The values in the table were obtained from PBEsol calculations in Quantum ESPRESSO and cover the minimum direct gap, ionisation energy and surface energy of 16 films with (11-20) faces that contain fluorine.

```
crystal,crystal structure,film,minimum direct gap (eV),ionisation energy (eV),surface energy (J/m²)
CaLiAlF6(11-20),P312,5.0 Å,6.264,8.4,0.71
CsNbF6(11-20),R-3,4.0 Å,5.707,9.4,0.08
SrClF(11-20),P6_3/mmc,4.1 Å,5.645,7.6,0.43
BaCaF4(11-20),R-3m,8.3 Å,5.618,6.5,0.36
CsRbSnF6(11-20),P3m1,6.2 Å,5.423,7.8,0.25
CsRbTiF6(11-20),P3m1,12.1 Å,4.525,7.8,0.25
LaOF(11-20),R-3m,4.0 Å,3.744,5.0,0.77
CsBrF6(11-20),R-3,4.0 Å,3.702,8.1,0.07
CsBiF6(11-20),R-3,4.0 Å,3.410,9.4,0.08
CaHgI2F2(11-20),R-3m,5.9 Å,2.324,6.1,0.15
AgHF2(11-20),R-3m,5.5 Å,2.010,5.9,0.20
LaSeF(11-20),P6_3/mmc,6.3 Å,1.804,4.6,0.88
LiAgF2(11-20),P6_3/mmc,7.3 Å,1.733,6.2,0.56
MgZnNF(11-20),P-6m2,5.3 Å,1.543,4.6,0.71
YTeF(11-20),R-3m,6.1 Å,1.130,4.5,0.57
BaSrNF(11-20),R3m,5.8 Å,0.460,2.2,0.83
```

CaLiAlF6(11-20) gave the largest minimum direct gap of all the crystals listed (6.264 eV), and BaSrNF(11-20) gave the smallest minimum direct gap (0.460 eV). Crystals with a higher ionisation energy mostly had a larger minimum direct gap as well. CsBiF6(11-20) did not follow this tendency. Its ionisation energy was higher than that of SrClF(11-20) (9.4 eV against 7.6 eV), yet its minimum direct gap was smaller, at 3.410 eV against 5.645 eV.